# Mean nearest-neighbour distance, density of states near the Fermi level and work function across a set of films that contain silicon

This section collects the mean nearest-neighbour distance, density of states near the Fermi level and work function of 12 films that contain silicon. Every value was obtained from LDA calculations carried out in VASP 6.6.1.

| crystal | crystal structure | film | mean nearest-neighbour distance (Å) | DOS within 0.2 eV of the Fermi level (states/eV per atom) | work function (eV) |
|---|---|---|---|---|---|
| SrSi2(110) | I4_1/amd | 7.7 Å | 2.57 | 0.46 | 3.6 |
| Hf2Si(101) | – | 10 Å, Si at the surface | 2.67 | 0.65 | 3.7 |
| NaAlSi(100) | P4/nmm | 10.2 Å | 2.67 | 0.17 | 3.8 |
| TiSi(010) | Cmmm | 10.2 Å | 2.60 | 0.73 | 3.9 |
| HfTiSi2(010) | P2_1/m | 7.3 Å | 2.47 | 0.58 | 4.0 |
| ZrPtSi2(100) | Pmn2_1 | 6.1 Å | 2.53 | 0.50 | 4.5 |
| PdPtSi2(100) | Pmn2_1 | 3.5 Å | 2.40 | 0.65 | 5.0 |
| CoNiSi4(11-20) | R-3m | 5.6 Å | 2.28 | 0.56 | 5.1 |
| NiIr2Si6(100) | Immm | 7.8 Å | 2.34 | 0.38 | 5.1 |
| Co3Ni2Si10(100) | C2/m | 10.8 Å | 2.26 | 0.37 | 5.1 |
| Co2NiSi6(001) | Immm | 11.2 Å | 2.28 | 0.44 | 5.2 |
| CoSi2(111) | fluorite | 12.2 Å | 2.27 | 0.51 | 5.2 |

The 4 crystals that contain cobalt have a mean work function of 5.2 eV, while the mean for the remaining crystals is 4.2 eV. In these crystals, a larger mean nearest-neighbour distance generally goes along with a smaller work function. A counterexample is provided by Co2NiSi6(001), whose mean nearest-neighbour distance of 2.28 Å is larger than the 2.26 Å of Co3Ni2Si10(100), while its work function of 5.2 eV is larger than that of Co3Ni2Si10(100), which is 5.1 eV.